Below are 10 crystals that contain titanium with their mean nearest-neighbour distance, minimum optical phonon frequency and maximum zone-centre phonon frequency without LO shift. The values come from calculations with MACE-MPA-0+D3(BJ), run in MACE 0.3.16. The mean atomic mass is fixed by the formula. It is not an output of the calculations.

| crystal | structure | mean atomic mass (u) | mean nearest-neighbour distance (Å) | min. optical phonon at Γ (cm⁻¹) | max. phonon at Γ, no LO shift (cm⁻¹) |
|---|---|---|---|---|---|
| PbTiO3 | P4mm | 60.61 | 2.010 | 86.90 | 713.01 |
| CaTi3Pb2O9 | P4mm | 49.47 | 2.011 | 34.46 | 896.19 |
| Y2TiPbO6 | R32 | 52.89 | 2.048 | -306.18 | 661.62 |
| ScTiO3 | Pmn2_1 | 28.16 | 2.075 | 96.02 | 640.55 |
| Zr3TiSe2O6 | Pm | 47.96 | 2.120 | -139.05 | 648.28 |
| Sr3ZrTi2O9 | P-3m1 | 39.59 | 2.127 | -60.58 | 842.87 |
| HfTiPb2O6 | Fm-3m | 73.68 | 2.158 | -129.56 | 809.80 |
| BaTiO3 | cubic perovskite | 46.64 | 2.169 | -199.76 | 454.31 |
| TiPtS4 | P3m1 | 61.86 | 2.404 | 30.11 | 368.63 |
| Ti2Sn3S10 | C2/m | 51.50 | 2.487 | 55.76 | 347.17 |

Crystals with a higher maximum zone-centre phonon frequency without LO shift mostly have a smaller mean nearest-neighbour distance. This does not hold for Sr3ZrTi2O9 and Y2TiPbO6. Sr3ZrTi2O9 has the higher maximum zone-centre phonon frequency without LO shift of the two, 842.87 cm⁻¹ against 661.62 cm⁻¹. Its mean nearest-neighbour distance of 2.127 Å is larger than the 2.048 Å of Y2TiPbO6. Ti2Sn3S10 has the largest mean nearest-neighbour distance in the table, 2.487 Å. PbTiO3 has the smallest mean nearest-neighbour distance, 2.010 Å. The table lists imaginary frequencies as negative numbers. Where one appears, the structure is not stable in this form.